## Computed surface energy and density of states near the Fermi level for films that contain titanium

For each of 15 films that contain titanium, the table gives the surface energy and density of states near the Fermi level, computed with LDA using the CP2K code.

| crystal | crystal structure | film | surface energy (J/m²) | DOS within 0.2 eV of the Fermi level (states/eV per atom) |
|---|---|---|---|---|
| TiN(001) | rock salt | 8.4 Å | 1.82 | 0.50 |
| TiO(010) | C2/m | 4.1 Å | 1.52 | 0.50 |
| ZrTiSi2(010) | P2_1/m | 5.6 Å | 2.19 | 0.52 |
| TiAg(110) | P4/nmm | 6.1 Å | 1.98 | 1.22 |
| TiMoSi2(010) | P2_1/m | 4.0 Å | 2.24 | 0.73 |
| TiNiSi4(11-20) | R-3m | 9.1 Å | 1.77 | 0.41 |
| Ti5VN6(100) | C2/m | 12.6 Å | 1.57 | 0.44 |
| TiSi(010) | Cmmm | 6.2 Å | 1.45 | 0.76 |
| TiGe2(010) | Fddd | 8.5 Å | 1.64 | 0.50 |
| TiNiSi2(100) | Pmmn | 5.8 Å | 1.65 | 0.54 |
| TiSi2(010) | Fddd | 8.3 Å | 2.27 | 0.52 |
| Ti2SiGe(100) | C2/m | 6.5 Å | 1.31 | 0.67 |
| ZrTiMo2C4(010) | C2/m | 6.2 Å | 3.38 | 0.53 |
| Ti2CO(11-20) | R-3m | 4.5 Å | 3.27 | 0.49 |
| TiAl2Cu(100) | Pmn2_1 | 4.1 Å | 1.81 | 0.86 |

ZrTiMo2C4(010) has the highest surface energy in the table, 3.38 J/m², and Ti2SiGe(100) the lowest surface energy, 1.31 J/m². The surface energy and the density of states near the Fermi level show no clear relation to each other here. TiN(001) (1.82 J/m²) and TiAl2Cu(100) (1.81 J/m²) are a near match in surface energy. In density of states near the Fermi level, however, they stand well apart, at 0.50 states/eV per atom and 0.86 states/eV per atom.